## Calculated Debye temperature and band gap of crystals of space group Cm that contain phosphorus

For 18 crystals of space group Cm that contain phosphorus, the table gives the Debye temperature and band gap as obtained from PBEsol calculations carried out with the unnamed code.

| crystal | elastic Debye temperature (K) | band gap (eV) |
|---|---|---|
| Na4Mg4Sb3P | 229.1 | 0.42 |
| Zn3In3AsP2Te3 | 243.7 | 0.41 |
| Na2Mg2SbP | 258.6 | 0.33 |
| In4SbP3 | 258.6 | 0.00 |
| In7AsP6 | 284.9 | 0.40 |
| Al3In3SbAs4P | 289.4 | 0.64 |
| GaIn3P4 | 319.4 | 0.65 |
| Ga6SbAsP4 | 372.7 | 0.74 |
| Al2InAsP2 | 378.2 | 1.41 |
| AlGa5As3P3 | 384.7 | 1.04 |
| Al3GaIn2P6 | 403.2 | 1.34 |
| Al6SbAsP4 | 435.9 | 1.01 |
| CuAgSi4P6 | 464.3 | 0.00 |
| Al4AsP3 | 483.4 | 1.34 |
| AlGa3P2N2 | 519.3 | 0.26 |
| W2PN3 | 570.0 | 0.62 |
| B3SbAsP | 656.2 | 0.58 |
| B4SbAsP2 | 715.1 | 0.51 |

With 372.7 K and 378.2 K, Ga6SbAsP4 and Al2InAsP2 are close in Debye temperature, yet their band gap is 0.74 eV and 1.41 eV respectively. Knowing the Debye temperature of a crystal in this table tells us little about its band gap. Averaged over the 7 crystals that contain aluminium, the band gap is 1.01 eV. For the remaining crystals the mean is 0.42 eV. Whether each of these crystals can be made is a question these calculations do not answer, and some of them exist only on paper.